The values of volumes per atom in the table come from PBE calculations in VASP 6.6.1 on 10 crystals that contain titanium. Unlike the other columns, the mean atomic mass depends only on the formula.

```
crystal    structure  volume per atom (Å³)  mean atomic mass (u)
Ti2BeH6        Fm-3m                   6.2                 12.31
TiH3Br           R32                  10.6                 26.16
Ti2BeAlB        P3m1                  13.6                 28.51
Ti2NbB3        P-3m1                  11.8                 36.84
NaTi3     Cu3Au type                  18.8                 41.65
Ti4Ge          P-3m1                  17.2                 52.82
YTi           P6/mmm                  29.0                 68.39
TiBr3     Cu3Au type                  23.8                 71.89
Hf3TiN4        P-6m2                  11.2                 79.92
TiTe2           Pmmm                  30.6                101.02
```

At 30.6 Å³, the volume per atom of TiTe2 exceeds that of every other crystal here, and at 6.2 Å³, the volume per atom of Ti2BeH6 falls below all the rest. Crystals with a higher mean atomic mass mostly have a larger volume per atom as well. An exception is Hf3TiN4, whose mean atomic mass of 79.92 u is higher than that of NaTi3 (41.65 u), while its volume per atom, 11.2 Å³, is smaller than that of NaTi3, 18.8 Å³.